**Lattice parameter c and band gap for a set of crystals of space group R-3m that contain hydrogen**

The table below gives the lattice parameter c and band gap of 6 crystals of space group R-3m that contain hydrogen. All values were calculated with PBEsol in ABINIT 10.8.3.

| crystal | c (Å) | band gap (eV) |
|---|---|---|
| ScTiH4 | 15.7159 | 0.0 |
| Al3GaH12 | 15.7796 | 1.9 |
| AlGa3H12 | 15.8915 | 0.6 |
| ScHfH4 | 16.3195 | 0.0 |
| ScZrH4 | 16.4349 | 0.0 |
| Sr2HN | 18.7314 | 1.8 |

We see no clear connection between the band gap and the lattice parameter c of these crystals.